**Density of states near the Fermi level, lattice parameter b, mean nearest-neighbour distance and lattice parameter c of crystals of space group Cmc2_1 from calculation**

We calculate the density of states near the Fermi level, lattice parameter b, mean nearest-neighbour distance and lattice parameter c of 6 crystals of space group Cmc2_1 with PBEsol, using VASP 6.6.1, and collect the results in the table below.

```
crystal  DOS within 0.2 eV of the Fermi level (states/eV per atom)  b (Å)  mean nearest-neighbour distance (Å)  c (Å)
MoP2                                                          0.17  11.15                               2.2641  4.952
WP2                                                           0.18  11.14                               2.2651  4.956
WAs2                                                          0.21  11.71                               2.4674  5.280
WSbP                                                          0.26  12.07                               2.4756  5.474
MoSbP                                                         0.22  11.95                               2.4927  5.419
LiSnSb                                                        0.30  10.50                               2.9450  6.556
```

LiSnSb has the highest density of states near the Fermi level in the table, 0.30 states/eV per atom, and MoP2 has the lowest, 0.17 states/eV per atom. Every crystal keeps its place whether you sort by density of states near the Fermi level or by lattice parameter c. The mean density of states near the Fermi level is 0.26 states/eV per atom for the 3 crystals that contain antimony and 0.19 states/eV per atom for the rest.